# Computed values: band gap, density and volume per atom of crystals of space group R-3m

Below you will find 13 crystals of space group R-3m. Their band gap, density and volume per atom were calculated with PBE+D3, and CP2K was the program used. Unlike the other columns, the mean atomic mass comes from the formula alone, not from the calculations.

```
crystal  band gap (eV)  density (g/cm³)  mean atomic mass (u)  volume per atom (Å³)
Bi                0.00              9.7                 209.0                  35.9
Lu2BiAs           0.00             10.1                 158.5                  26.0
Lu2BiP            0.00              9.9                 147.5                  24.6
MgTl2N2           0.00              9.5                  92.2                  16.2
Lu2BiSb           0.00              9.8                 170.2                  28.8
Bi2Se2S           0.16              7.2                 121.6                  28.1
As2Se3            0.33              5.5                  77.4                  23.5
MgAl2N2           0.64              3.1                  21.3                  11.3
AlCuO2            1.72              5.0                  30.6                  10.1
Sr2NCl            1.92              4.1                  56.2                  23.0
LaAgO2            2.79              5.9                  69.7                  19.7
CdCl2             3.34              4.0                  61.1                  25.4
BaGeF6            5.40              4.6                  40.5                  14.6
```

Next, compare band gap and density. In this table, a larger band gap usually goes along with a lower density. Not every pair follows it. Compare LaAgO2 and MgAl2N2: the band gap of LaAgO2 is 2.79 eV, that of MgAl2N2 is 0.64 eV, but for the density we find 5.9 g/cm³ for LaAgO2 and 3.1 g/cm³ for MgAl2N2, so the density of LaAgO2 is higher.